Below are formation energy, density of states near the Fermi level and volume per atom for 7 crystals that contain gallium. All numbers come from BEEF-vdW calculations run in VASP 6.6.1.

\begin{tabular}{lrrrr}
\hline
crystal & structure & formation energy (eV/atom) & DOS within 0.2 eV of the Fermi level (states/eV per atom) & volume per atom (Å³) \\
\hline
Y3GaO & Pm-3m & -1.431 & 0.60 & 21.0 \\
AlGaCo2 & P4/mmm & -0.428 & 0.63 & 11.8 \\
Ga4NiIr3 & Im-3m & -0.343 & 0.61 & 14.1 \\
Ga4CoIr3 & Im-3m & -0.329 & 0.38 & 14.0 \\
Ga4FeIr3 & Im-3m & -0.300 & 0.24 & 13.9 \\
MnGa4Ir3 & Im-3m & -0.273 & 0.57 & 14.1 \\
GaFeCo2 & Heusler & -0.230 & 0.28 & 11.8 \\
\hline
\end{tabular}

Sorting by formation energy puts the crystals roughly, but not strictly, in order of falling density of states near the Fermi level. Compare AlGaCo2 with Y3GaO. The formation energy of AlGaCo2 is -0.428 eV/atom, that of Y3GaO -1.431 eV/atom, and yet the density of states near the Fermi level of AlGaCo2 (0.63 states/eV per atom) is higher than that of Y3GaO (0.60 states/eV per atom). At 0.63 states/eV per atom, the density of states near the Fermi level of AlGaCo2 is the highest in the set, while Ga4FeIr3 sits at the bottom with 0.24 states/eV per atom.